### Calculation of electron mean free path at 300 K and electron–phonon coupling constant for crystals that contain cobalt

The table lists the electron mean free path at 300 K and electron–phonon coupling constant of 19 crystals that contain cobalt, as calculated at the r2SCAN level with the unnamed plane-wave code.

```json
[
  {"crystal": "NbCo2Mo", "structure": "Cmmm", "electron mean free path at 300 K (nm)": 4.82, "electron–phonon coupling λ": 0.668},
  {"crystal": "Nb2CoSi2", "structure": "Immm", "electron mean free path at 300 K (nm)": 4.90, "electron–phonon coupling λ": 0.354},
  {"crystal": "ZrCoGe2", "structure": "P4/nmm", "electron mean free path at 300 K (nm)": 7.17, "electron–phonon coupling λ": 0.335},
  {"crystal": "Al5Co", "structure": "I4/mcm", "electron mean free path at 300 K (nm)": 8.03, "electron–phonon coupling λ": 0.265},
  {"crystal": "LaCo2Ge2", "structure": "I4/mmm", "electron mean free path at 300 K (nm)": 8.05, "electron–phonon coupling λ": 0.232},
  {"crystal": "NbGaCo2", "structure": "P4/mmm", "electron mean free path at 300 K (nm)": 8.22, "electron–phonon coupling λ": 0.720},
  {"crystal": "CoPtSiGe", "structure": "Pmn2_1", "electron mean free path at 300 K (nm)": 10.09, "electron–phonon coupling λ": 0.246},
  {"crystal": "CoSi2", "structure": "fluorite", "electron mean free path at 300 K (nm)": 11.11, "electron–phonon coupling λ": 0.386},
  {"crystal": "HfCo2Si2", "structure": "I4/mmm", "electron mean free path at 300 K (nm)": 11.19, "electron–phonon coupling λ": 0.221},
  {"crystal": "ZrCo2Si2", "structure": "I4/mmm", "electron mean free path at 300 K (nm)": 11.32, "electron–phonon coupling λ": 0.212},
  {"crystal": "In3CoNi2", "structure": "Cmmm", "electron mean free path at 300 K (nm)": 11.83, "electron–phonon coupling λ": 0.204},
  {"crystal": "Al3CoNi2", "structure": "P-3m1", "electron mean free path at 300 K (nm)": 15.49, "electron–phonon coupling λ": 0.324},
  {"crystal": "CoSn", "structure": "P6/mmm", "electron mean free path at 300 K (nm)": 16.63, "electron–phonon coupling λ": 0.151},
  {"crystal": "CoPtSi", "structure": "half-Heusler", "electron mean free path at 300 K (nm)": 23.12, "electron–phonon coupling λ": 0.149},
  {"crystal": "NbAl5Co4", "structure": "P4/mmm", "electron mean free path at 300 K (nm)": 23.90, "electron–phonon coupling λ": 0.120},
  {"crystal": "GaCo", "structure": "CsCl type", "electron mean free path at 300 K (nm)": 36.33, "electron–phonon coupling λ": 0.114},
  {"crystal": "CoPdO2", "structure": "R-3m", "electron mean free path at 300 K (nm)": 48.70, "electron–phonon coupling λ": 0.061},
  {"crystal": "CoPtO2", "structure": "R-3m", "electron mean free path at 300 K (nm)": 64.61, "electron–phonon coupling λ": 0.067},
  {"crystal": "AlCo", "structure": "CsCl type", "electron mean free path at 300 K (nm)": 86.05, "electron–phonon coupling λ": 0.056}
]
```

A tendency is observed for the electron–phonon coupling constant to be smaller where the electron mean free path at 300 K is longer. CoSi2 goes against this: its electron mean free path at 300 K is longer than that of Al5Co (11.11 nm against 8.03 nm), yet its electron–phonon coupling constant is larger (0.386 against 0.265).

The electron mean free path at 300 K ranges from 4.82 nm for NbCo2Mo to 86.05 nm for AlCo. Although NbCo2Mo and Nb2CoSi2 have almost equal electron mean free paths at 300 K (4.82 nm and 4.90 nm), a clear difference in the electron–phonon coupling constant is found, with 0.668 against 0.354.